Ionisation energy and minimum direct gap for a set of films that contain oxygen

Listed here are 9 films that contain oxygen with their ionisation energy and minimum direct gap, each obtained from an LDA calculation in SIESTA 5.4.2. Relaxation of the structures had been done with r2SCAN before this step.

```
crystal            crystal structure    film  ionisation energy (eV)  minimum direct gap (eV)
MgZn2Cd3O6(10-10)               P31m  10.1 Å                     5.9                    0.959
Sr2HfSnO6(100)                  I4/m  11.4 Å                     6.1                    2.658
ZnCdO2(010)                       Cm   5.1 Å                     6.1                    1.127
ZrTiO4(110)                     C2/m  11.0 Å                     7.3                    3.241
ZrO2(101)                   P4_2/nmc  14.7 Å                     6.9                    3.631
Ag2SO4(010)                     Fddd   5.7 Å                     6.5                    1.434
KTcO4(001)                    I4_1/a  12.6 Å                     7.7                    3.353
Ga2O3(100)                      C2/m   6.0 Å                     7.3                    2.118
KNa2AsO4(100)                  I-42m  11.5 Å                     6.3                    3.179
```

Where the minimum direct gap is larger, the ionisation energy is usually higher too. For Sr2HfSnO6(100) and Ag2SO4(010), things go the other way: Sr2HfSnO6(100) leads in minimum direct gap with 2.658 eV against 1.434 eV, but its ionisation energy is lower, at 6.1 eV compared with 6.5 eV. KNa2AsO4(100) and Ga2O3(100) also go against the tendency. Although the minimum direct gap of KNa2AsO4(100) is larger (3.179 eV against 2.118 eV), its ionisation energy of 6.3 eV is lower than the 7.3 eV found for Ga2O3(100). At 7.7 eV, the ionisation energy of KTcO4(001) is the highest in the set, while MgZn2Cd3O6(10-10) comes lowest with 5.9 eV.